The table lists gap between filled and empty levels and maximum atomic spin moment for 12 point defects in crystals that contain sulfur, calculated with PBE0 in VASP. Structures were relaxed beforehand with r2SCAN.

```
crystal   crystal structure                                      defect  gap between filled and empty levels (eV)  max. spin moment of an atom (μB)
NaLi3S2               Fd-3m            O interstitial, cell of 25 atoms                                      0.70                             0.362
ZrP2S6               P4_2/m                  Pb-doped, cell of 36 atoms                                      2.10                             0.296
MgS               rock salt           Mg interstitial, cell of 55 atoms                                      1.06                             0.069
PtS                P4_2/mmc                  Fe-doped, cell of 32 atoms                                      2.26                             2.057
Y4MgZnS8              F-43m                                     12.5% P                                      0.00                             0.337
TiSn3S8                R-3m                   P-doped, cell of 24 atoms                                      1.76                             0.339
AlIn3S6                  R3                  Hg-doped, cell of 30 atoms                                      0.00                             0.115
ZnS                  P6_3mc                  Zr-doped, cell of 32 atoms                                      0.91                             1.183
CrCuS2                  R3m                Cu vacancy, cell of 27 atoms                                      0.00                             3.063
CdS2                   Pa-3                  Br-doped, cell of 24 atoms                                      1.82                             0.456
Ga2TeS2              I4_1md                  Pb-doped, cell of 30 atoms                                      1.38                             0.299
Cd8SeS7                Cmmm  Cd vacancy (site 4 of 4), cell of 31 atoms                                      0.00                             0.185
```

Y4MgZnS8 with 12.5% P and P-doped TiSn3S8 have nearly the same maximum atomic spin moment (0.337 μB, 0.339 μB) but clearly different gap between filled and empty levels (0.00 eV, 1.76 eV). In this set, gap between filled and empty levels does not follow maximum atomic spin moment in any clear way.